## Degree of spin polarisation near the Fermi level and formation energy for a set of crystals that contain scandium

The following table covers 12 crystals that contain scandium. The degree of spin polarisation near the Fermi level and formation energy given there were calculated in SIESTA with PBE. Unlike the other columns, the mean atomic mass is taken from the formula rather than from the calculations. Please bear in mind that some of these crystals exist only on paper, and calculations of this kind cannot show whether all of them can be made.

| crystal | structure | degree of spin polarisation (%) | mean atomic mass (u) | formation energy (eV/atom) |
|---|---|---|---|---|
| La2ScTiO6 | P4/mmm | 42 | 46.66 | -3.361 |
| ScTiO3 | R-3c | 91 | 28.16 | -3.201 |
| ScTi2BiO6 | R3 | 94 | 44.57 | -2.611 |
| LaScRu2O6 | R3 | 80 | 48.20 | -2.115 |
| KScFe2O4 | P4/mmm | 55 | 32.47 | -1.915 |
| LiScFe2O4 | P4/mmm | 57 | 28.45 | -1.901 |
| NaScFe2O4 | P4/mmm | 62 | 30.45 | -1.893 |
| KScRu2O6 | Amm2 | 20 | 38.22 | -1.578 |
| ScRu2BiO6 | R3 | 56 | 55.21 | -1.509 |
| ScNi5 | P6/mmm | 28 | 56.40 | -0.279 |
| ScMnIn2Ni4 | R-3m | 24 | 70.54 | -0.239 |
| ScFe5 | P6/mmm | 17 | 54.03 | -0.049 |

Crystals with a higher degree of spin polarisation near the Fermi level tend, on the whole, to have a lower formation energy. This does not hold for NaScFe2O4 and La2ScTiO6. The degree of spin polarisation near the Fermi level of NaScFe2O4 is higher, at 62 % against 42 %, but its formation energy is higher, at -1.893 eV/atom against -3.361 eV/atom.